# Crystals that contain tungsten: c-axis Drude plasma energy, c-axis phonon-limited resistivity at 300 K and Poisson's ratio

The table below lists the c-axis Drude plasma energy, c-axis phonon-limited resistivity at 300 K and Poisson's ratio of 8 crystals that contain tungsten, calculated with PBEsol in the unnamed code.

| crystal | structure | c-axis Drude plasma energy (eV) | c-axis phonon-limited resistivity at 300 K (μΩ cm) | Poisson's ratio |
|---|---|---|---|---|
| TiW2CN2 | P-6m2 | 1.3 | 74.38 | 0.204 |
| VWPC | R3m | 3.4 | 53.50 | 0.300 |
| NbW2CN2 | P3m1 | 3.8 | 28.09 | 0.253 |
| TaCuW2 | P4mm | 3.9 | 15.97 | 0.316 |
| NiW | P4/mmm | 5.1 | 20.84 | 0.328 |
| VW2N3 | R32 | 6.8 | 12.12 | 0.251 |
| AlWC2 | P-6m2 | 7.0 | 8.00 | 0.320 |
| Nb3W | P4/mmm | 8.3 | 10.99 | 0.412 |

Crystals with a higher c-axis Drude plasma energy tend to have a higher Poisson's ratio as well, though the trend is not strict. Compare VW2N3 with VWPC. The former has the higher c-axis Drude plasma energy, 6.8 eV against 3.4 eV, but its Poisson's ratio is lower, 0.251 against 0.300. Separating out the 3 crystals that contain nitrogen gives a mean Poisson's ratio of 0.236 for that group and 0.335 for the remainder.